Calculated values: volume per atom, density and formation energy of crystals of four elements

We calculated the volume per atom, density and formation energy of 16 crystals of four elements with rev-vdW-DF2 in VASP 6.6.1. The table collects the results.

```
crystal,structure,volume per atom (Å³),density (g/cm³),formation energy (eV/atom)
Sr3Co2S5Cl2,I4/mmm,21.06,4.020,-1.497
CdSiAsI,P3m1,31.39,4.527,0.225
ZnSnSeS,R3m,26.10,4.694,-0.514
Ga5In3Se6S2,P3m1,25.99,4.915,-0.548
Zr3Te2Se2S2,C2/m,26.73,5.184,-1.308
Sc2CdSnO6,P-3m1,13.13,5.275,-2.483
Nb2WMoS8,P-6m2,18.55,5.388,-1.094
Si6Ge3Pb2C5,P3m1,15.92,5.610,0.352
HfTiSe2S2,P3m1,21.85,5.681,-1.408
ZrVSnSe6,P3m1,23.76,5.706,-0.748
AgBiSCl2,Cmcm,23.93,5.826,-0.746
WSiSnO6,R3,13.09,6.012,-2.084
GeSnSb4Te8,P2/m,31.90,6.317,-0.145
ZnHgSeS,R3m,24.67,6.343,-0.445
ZrWSnSe6,P3m1,23.80,6.726,-0.593
TiZnPbO4,I4mm,13.45,6.782,-1.795
```

The formation energy is highest for Si6Ge3Pb2C5 (0.352 eV/atom) and lowest for Sc2CdSnO6 (-2.483 eV/atom). Where the volume per atom is larger, the formation energy is mostly higher as well.

One exception is Zr3Te2Se2S2, whose volume per atom (26.73 Å³) is larger than that of Si6Ge3Pb2C5 (15.92 Å³) while its formation energy (-1.308 eV/atom) is lower than that of Si6Ge3Pb2C5 (0.352 eV/atom). The 3 crystals that contain oxygen have a mean formation energy of -2.121 eV/atom, the others one of -0.651 eV/atom.